**Computed formation energy and density of states at the Fermi level of crystals of space group R-3m**

For 12 crystals of space group R-3m, the formation energy and density of states at the Fermi level were computed with CP2K 2026.2 using PBE. The values are collected in the table below. The column for mean atomic mass stands apart from the others, being derived from the formula rather than calculated.

```
crystal	formation energy (eV/atom)	DOS at the Fermi level (states/eV per atom)	mean atomic mass (u)
NiAg	0.2925	1.038	83
RhRu	0.0476	1.023	102
CuPdSi4	-0.0014	0.285	47
ZrSnH4	-0.0378	0.293	36
FeCuSi4	-0.0509	0.316	39
CoPdSi2Ge2	-0.1828	0.279	61
ZrVH4	-0.3244	0.463	24
Al2Ga3Co5	-0.3767	0.572	56
YNbC2	-0.4914	0.175	51
LuNbC2	-0.6024	0.168	73
YTaC2	-0.6076	0.162	73
ScNbC2	-0.6891	0.156	40
```

- No crystal in the table exceeds NiAg in density of states at the Fermi level (1.038 states/eV per atom), and none falls below ScNbC2 (0.156 states/eV per atom).
- Broadly speaking, density of states at the Fermi level and formation energy move together: the crystals whose density of states at the Fermi level is higher mostly show a higher formation energy.
- A comparison of Al2Ga3Co5 with CuPdSi4 runs the other way. With 0.572 states/eV per atom against 0.285 states/eV per atom, the density of states at the Fermi level of Al2Ga3Co5 is higher, while its formation energy, -0.3767 eV/atom against -0.0014 eV/atom, is lower.
- Splitting the table, one finds a mean density of states at the Fermi level of 0.165 states/eV per atom among the 4 crystals that contain carbon and of 0.534 states/eV per atom among the others.